**Computed maximum gap near the Fermi level and change in volume per atom of point defects in crystals that contain tantalum**

This table lists maximum gap near the Fermi level and change in volume per atom for 12 point defects in crystals that contain tantalum. All values were calculated with r2SCAN in the unnamed plane-wave code.

| crystal | crystal structure | defect | max. gap near the Fermi level (eV) | change in volume (%) |
|---|---|---|---|---|
| Ta3NbN4O4 | Cm | 25% C | 1.2 | 1.9 |
| ScTaO4 | P2/c | Hf-doped, cell of 24 atoms | 4.5 | 1.7 |
| TaNbO5 | P2/m | Zr-doped, cell of 28 atoms | 2.6 | 1.5 |
| Sr2TaAlO6 | Fm-3m | Zn-doped, cell of 40 atoms | 3.9 | 1.5 |
| Mg2TaN3 | C2/m | Sn-doped, cell of 36 atoms | 1.9 | 0.9 |
| KTaO3 | cubic perovskite | F-doped, cell of 35 atoms | 2.7 | 0.8 |
| Lu2TaNbO8 | P2 | N-doped, cell of 24 atoms | 2.1 | 0.6 |
| LiTaO3 | R3c | 12.5% Te | 2.2 | 0.5 |
| YScTa2O8 | P2 | Hf-doped, cell of 48 atoms | 4.6 | -0.2 |
| TaInO4 | P2/c | Re-doped, cell of 24 atoms | 2.1 | -0.2 |
| TaNb2N3 | Cm | 16.7% W | 0.6 | -0.4 |
| K3TaO8 | I-42m | Sr-doped, cell of 24 atoms | 2.0 | -0.9 |

The change in volume per atom ranges from -0.9 % for Sr-doped K3TaO8 to 1.9 % for Ta3NbN4O4 with 25% C. The change in volume per atom does not follow the maximum gap near the Fermi level in any clear way here.